Crystals that contain lithium compared by minimum direct gaps

This table brings together 11 crystals that contain lithium and their minimum direct gaps. The numbers come from WC calculations run in ABINIT 10.8.3. The crystal structures had been relaxed beforehand with PBE. The mean atomic mass is included for reference and follows from the formula alone.

| crystal | mean atomic mass (u) | minimum direct gap (eV) |
|---|---|---|
| LiAuO (Fddd) | 73 | 0.690 |
| Li4PbSe2I2 (P4/mmm) | 72 | 0.775 |
| LiNbSe3 (R3c) | 67 | 0.506 |
| LiPSe2 (Cc) | 49 | 0.901 |
| Na3Li3Sb2 (P3m1) | 42 | 0.849 |
| LiNbS3 (R3c) | 39 | 0.971 |
| Li5Br4Cl (I4/mmm) | 39 | 4.895 |
| Li2HIO (Pnma) | 32 | 4.297 |
| LiNbO3 (R3c) | 30 | 3.534 |
| LiNbO3 (R-3c) | 30 | 2.591 |
| Li2HClO (Pnma) | 13 | 5.227 |

Of all the crystals in the table, Li2HClO has the largest minimum direct gap at 5.227 eV, while LiNbSe3 has the smallest minimum direct gap at 0.506 eV. If you sort the crystals by minimum direct gap, the mean atomic mass generally falls as you go, if not at every single step. Li5Br4Cl goes against this: its minimum direct gap is larger than that of LiNbO3 (R-3c) (4.895 eV against 2.591 eV), yet its mean atomic mass is higher (39 u against 30 u).

These results do not show whether each crystal can be made. Some of them exist only on paper so far.